Lattice parameters a of crystals with the rock-salt structure

Calculated lattice parameters a are tabulated for 13 crystals with the rock-salt structure. Calculations were done with PBE+D3(BJ) in the unnamed plane-wave code. No calculation was needed for the mean atomic mass, which follows directly from the formula.

\begin{tabular}{lrr}
\hline
crystal & a (Å) & mean atomic mass (u) \\
\hline
TiC & 4.29 & 29.9 \\
VN & 4.08 & 32.5 \\
MnO & 4.45 & 35.5 \\
ZrC & 4.67 & 51.6 \\
ZrN & 4.56 & 52.6 \\
ScAs & 5.41 & 59.9 \\
GaAs & 5.32 & 72.3 \\
YAs & 5.76 & 81.9 \\
LaP & 5.99 & 84.9 \\
SnSe & 5.97 & 98.8 \\
YSb & 6.13 & 105.3 \\
HgS & 5.49 & 116.3 \\
CdTe & 6.02 & 120.0 \\
\hline
\end{tabular}

A larger lattice parameter a mostly goes with a higher mean atomic mass here. Against this trend, the mean atomic mass of LaP (84.9 u) is lower than that of HgS (116.3 u), even though the lattice parameter a of LaP (5.99 Å) is larger than that of HgS (5.49 Å). The lattice parameter a ranges from 4.08 Å for VN to 6.13 Å for YSb. With almost equal lattice parameter a, 5.41 Å for ScAs and 5.49 Å for HgS, the two still differ clearly in mean atomic mass (59.9 u and 116.3 u).